**Crystals that contain arsenic: effective electron mass, mean nearest-neighbour distance and minimum optical phonon frequency**

Calculations with PBE, performed in VASP, provide the effective electron mass, mean nearest-neighbour distance and minimum optical phonon frequency of 6 crystals that contain arsenic, which are shown in the table.

```
crystal             electron mass (mₑ)  mean nearest-neighbour distance (Å)  min. optical phonon at Γ (cm⁻¹)
Li4AsH (I4_1/a)                   0.32                                 1.98                             83.7
Zr2Co2SbAs (R3m)                  2.02                                 2.53                            129.7
AlIn2As2P (P3m1)                  0.03                                 2.54                             47.2
Al2InAs2P (Imm2)                  0.09                                 2.45                             76.5
CsBa2AsCl2 (P-6m2)                0.33                                 3.38                             24.8
GaAlAs2 (R3m)                     0.05                                 2.48                             66.6
```

Crystals with a higher minimum optical phonon frequency tend to have a smaller mean nearest-neighbour distance, although the relation is not strict. The comparison of Zr2Co2SbAs with Al2InAs2P runs against this pattern. Although Zr2Co2SbAs has a higher minimum optical phonon frequency (129.7 cm⁻¹ versus 76.5 cm⁻¹), its mean nearest-neighbour distance of 2.53 Å is larger than that of Al2InAs2P (2.45 Å). Among the crystals in the table, CsBa2AsCl2 has the largest mean nearest-neighbour distance, at 3.38 Å, and Li4AsH the smallest, at 1.98 Å.